# Calculated electron affinity, mean nearest-neighbour distance and ionisation energy of sheets that contain tungsten

Listed in the table are the electron affinity, mean nearest-neighbour distance and ionisation energy of 12 sheets that contain tungsten, computed with rev-vdW-DF2 using the VASP 6.6.1 code.

| crystal | form | electron affinity (eV) | mean nearest-neighbour distance (Å) | ionisation energy (eV) |
|---|---|---|---|---|
| WTe2 | 2 layers | 3.845 | 2.7350 | 4.87 |
| W2TeSe3 | 2 layers | 3.671 | 2.5749 | 4.75 |
| WSe2 | 5 layers | 4.054 | 2.5456 | 5.10 |
| WMoTe2S2 | 3 layers | 4.095 | 2.5131 | 5.14 |
| W3Se4S2 | single layer | 3.797 | 2.4688 | 5.47 |
| WSeS | 2 layers | 3.660 | 2.4554 | 4.79 |
| W2SeS3 | 2 layers | 3.868 | 2.4347 | 5.13 |
| WS2 | parallel, S over S | 4.080 | 2.4155 | 5.76 |
| WS3 | 2 layers | 4.938 | 2.2229 | 5.93 |
| WBr2O2 | 2 layers | 6.263 | 2.0858 | 6.90 |
| WMoBr4O4 | single layer | 6.005 | 2.0562 | 6.98 |
| WO2 | parallel, O over a hollow | 5.276 | 2.0510 | 6.48 |

WTe2 stands out with the largest mean nearest-neighbour distance in the table (2.7350 Å), while the smallest mean nearest-neighbour distance belongs to WO2 (2.0510 Å). A larger mean nearest-neighbour distance and a lower ionisation energy tend to go together in these crystals, even if not every crystal fits the pattern.

Look at WSe2 and WSeS to see that the rule is not strict: WSe2 has a larger mean nearest-neighbour distance (2.5456 Å against 2.4554 Å), but a higher ionisation energy (5.10 eV against 4.79 eV). W3Se4S2 and W2SeS3 likewise do not follow this pattern. With 2.4688 Å, W3Se4S2 has a larger mean nearest-neighbour distance than W2SeS3, which has 2.4347 Å, but the ionisation energy of W3Se4S2 (5.47 eV) is higher than that of W2SeS3 (5.13 eV).